## Crystals that contain silicon, with calculated formation energy, volume per atom and minimum direct gap

Each row of the table is one of 13 crystals that contain silicon, and the columns give its formation energy, volume per atom and minimum direct gap. The numbers were calculated in Quantum ESPRESSO with PBEsol.

| crystal | structure | formation energy (eV/atom) | volume per atom (Å³) | minimum direct gap (eV) |
|---|---|---|---|---|
| BaAl2Si2O8 | P-3 | −3.0718 | 14.635 | 5.090 |
| HfSiO4 | I4_1/a | −3.2291 | 9.566 | 5.085 |
| HfSi3O8 | C222 | −2.8198 | 9.903 | 4.781 |
| Sc2SiO5 | Cmc2_1 | −3.2338 | 11.328 | 3.941 |
| TiSi5N8 | I-4 | −1.1740 | 10.060 | 2.732 |
| GeSiO3 | cubic perovskite | −1.8495 | 9.145 | 2.389 |
| Ge2SiN4 | Imma | −0.4960 | 9.375 | 2.321 |
| Si3Sn2C5 | R3m | 0.3053 | 12.502 | 2.010 |
| MgAg2SiS4 | I-4 | −0.6724 | 21.059 | 1.887 |
| HfPdSi | half-Heusler | −0.7872 | 18.135 | 1.466 |
| PtSi3P2 | P1 | −0.4628 | 16.904 | 1.167 |
| Si7Ge | P3m1 | 0.0153 | 20.292 | 0.796 |
| Si2Ge3Sn | Imm2 | 0.0434 | 23.390 | 0.502 |

- The minimum direct gap and the volume per atom mostly move in opposite directions: a larger minimum direct gap usually comes with a smaller volume per atom.
- Compare BaAl2Si2O8 with Ge2SiN4. Although BaAl2Si2O8 has the larger minimum direct gap (5.090 eV, against 2.321 eV), its volume per atom of 14.635 Å³ is larger than the 9.375 Å³ of Ge2SiN4.
- Averaging the volume per atom over the 5 crystals that contain oxygen gives 10.915 Å³. The same average over the other crystals gives 16.465 Å³.
- Of the crystals listed, Si2Ge3Sn has the largest volume per atom (23.390 Å³) and GeSiO3 the smallest (9.145 Å³).